Calculated entropy at 298 K, Grüneisen parameter and longitudinal speed of sound of crystals of space group R-3 that contain fluorine

The following table contains the entropy at 298 K, Grüneisen parameter and longitudinal speed of sound of 8 crystals of space group R-3 that contain fluorine. These values were obtained by calculation with PBEsol, run in VASP 6.6.1.

\begin{tabular}{lrrr}
\hline
crystal & entropy at 298 K (J/(K·mol of atoms)) & Grüneisen parameter at 300 K & longitudinal speed of sound (km/s) \\
\hline
CdPdF6 & 26.03 & 0.545 & 3.197 \\
CdSnF6 & 28.47 & 0.456 & 2.732 \\
AlInF6 & 21.88 & 0.573 & 4.204 \\
ZnPdF6 & 23.33 & 0.706 & 3.939 \\
AlGaF6 & 19.35 & 0.696 & 5.339 \\
CdPtF6 & 26.87 & 0.544 & 2.831 \\
GaInF6 & 24.39 & 0.577 & 3.809 \\
MgPdF6 & 21.49 & 0.725 & 4.223 \\
\hline
\end{tabular}

The crystal that came first in the ranking by entropy at 298 K came last in the ranking by longitudinal speed of sound, and this reversal held throughout the table. The 3 crystals that contain cadmium had a mean longitudinal speed of sound of 2.920 km/s, compared with 4.303 km/s for the others.